This exercise uses calculated data for 11 crystals that contain nickel. The table gives minimum direct gap and minimum optical phonon frequency, obtained with PBEsol in Quantum ESPRESSO 7.5. Note on the mass column: it comes from the formula alone, not from the calculations.

```
crystal      structure  minimum direct gap (eV)  mean atomic mass (u)  min. optical phonon at Γ (cm⁻¹)
Rb2NiF6          Fm-3m                     1.80                  38.2                            79.37
Cs2NiF6          Fm-3m                     1.87                  48.7                            61.46
ZrNiGe    half-Heusler                     1.00                  74.2                           218.10
HfNiGe    half-Heusler                     1.24                 103.3                           198.53
YNiSb     half-Heusler                     1.27                  89.8                           172.82
CsRbNiF6         F-43m                     1.85                  43.5                            63.15
Rb2Ni3S4          Fmmm                     0.93                  52.8                            67.14
TiNiGe    half-Heusler                     1.38                  59.7                           246.68
K2NiF6           Fm-3m                     1.74                  27.9                            66.72
HfNiPb    half-Heusler                     1.17                 148.1                           142.41
CsNaNiF6         F-43m                     1.80                  36.5                           -82.03
```

Look at the column for the minimum optical phonon frequency. Its largest entry, 246.68 cm⁻¹, is that of TiNiGe. Its smallest entry, -82.03 cm⁻¹, is that of CsNaNiF6. A tendency appears when we sort by the mean atomic mass. As the mean atomic mass becomes higher, the minimum optical phonon frequency mostly becomes higher. An example against the trend is HfNiPb compared with TiNiGe. With 148.1 u against 59.7 u, HfNiPb has the higher mean atomic mass. Its minimum optical phonon frequency, however, is lower: 142.41 cm⁻¹ against 246.68 cm⁻¹. Likewise, Cs2NiF6 does not follow the tendency when set beside Rb2NiF6. Its mean atomic mass of 48.7 u is higher than the 38.2 u of Rb2NiF6. Its minimum optical phonon frequency of 61.46 cm⁻¹ is nevertheless lower than the 79.37 cm⁻¹ of Rb2NiF6. The mean minimum optical phonon frequency depends on the group. It is 221.10 cm⁻¹ for the 3 crystals that contain germanium. It is 71.38 cm⁻¹ for those that do not. Take TiNiGe 246.68 cm⁻¹, ZrNiGe 218.10 cm⁻¹, HfNiGe 198.53 cm⁻¹. From one member to the next, a single element is replaced by the one below it in its group. Each step decreases the minimum optical phonon frequency. Look at the signs of the phonon frequencies in the table. A negative value marks an imaginary frequency. Such a frequency tells us that this form of the structure is not stable.